This table gives calculated values of the maximum zone-centre phonon frequency without LO shift, elastic constant C13 and bulk modulus for 19 crystals of space group P4/mmm. All values come from SevenNet-l3i5 calculations run in SevenNet 0.13.0.

```
crystal     max. phonon at Γ, no LO shift (cm⁻¹)  C13 (GPa)  bulk modulus (GPa)
GaAlSb2                                   172.24      34.51               61.03
Cu7Ir                                     241.02     149.04              163.45
Co3PdPt2                                  267.06     137.96              177.63
Ti2MnRu                                   283.64     147.19              176.94
NaInO                                     294.04     −10.19               37.17
AlNi2Cu                                   317.30     161.28              176.43
Al5Co2Cu3                                 346.05     126.99              138.50
Ti2AlRu                                   348.42     141.96              156.39
TiPbSeO2                                  352.72      34.55              101.11
La6ZnSiC2                                 390.57      39.53               61.03
Sr3Fe2NiO6                                406.34      41.76               91.08
TiCo2RuSi8                                436.99     126.07              143.40
Mn2ZnCdO4                                 466.25     127.72              152.23
Sr3ZnFe2O6                                467.06      33.59               94.50
HfNbCN                                    549.53     157.11              286.00
NaAu2N                                    587.85       8.49               69.10
HfTiCN                                    592.01     140.18              267.20
KNb2BiO6                                  640.94      83.85              155.08
Ba2NbRuO6                                 659.84      99.71              158.13
```

Of all crystals in the table, HfNbCN has the highest bulk modulus (286.00 GPa), and NaInO has the lowest bulk modulus (37.17 GPa). Crystals with a higher bulk modulus tend to have a higher elastic constant C13 as well. Not every pair fits. Take Co3PdPt2 (bulk modulus 177.63 GPa, elastic constant C13 137.96 GPa) and Cu7Ir (bulk modulus 163.45 GPa, elastic constant C13 149.04 GPa): Co3PdPt2 has the higher bulk modulus, yet its elastic constant C13 is lower. Comparing Sr3ZnFe2O6 with La6ZnSiC2 gives another case of this kind. Of the two, Sr3ZnFe2O6 has the higher bulk modulus (94.50 GPa, compared with 61.03 GPa), yet its elastic constant C13 (33.59 GPa) is lower than that of La6ZnSiC2 (39.53 GPa). The 3 crystals that contain nitrogen have a mean bulk modulus of 207.43 GPa, the others one of 127.76 GPa.